Below are 7 crystals that contain indium. We calculated their minimum direct gaps with RPBE+D3, using GPAW 26.7.0. The crystal structures were relaxed beforehand with another method, PBE. The mean atomic mass is not a calculated result. It follows from the formula.

| crystal | minimum direct gap (eV) | mean atomic mass (u) |
|---|---|---|
| Ga3In5N8 (P-4) | 0.15 | 56.0 |
| GaInN2 (R3m) | 0.15 | 53.1 |
| Al2GaIn3Cu6O12 (P-31m) | 0.67 | 43.4 |
| In2O3 (C2/m) | 0.75 | 55.5 |
| Al2InAs3 (Imm2) | 1.02 | 65.6 |
| Al2InAs2P (Imm2) | 1.42 | 58.3 |
| Mg2In2O5 (C2/m) | 1.89 | 39.8 |

The mean minimum direct gap is 0.32 eV for the 3 crystals that contain gallium. It is 1.27 eV for the remaining crystals. Plot minimum direct gap against mean atomic mass for these crystals. The points show no clear pattern.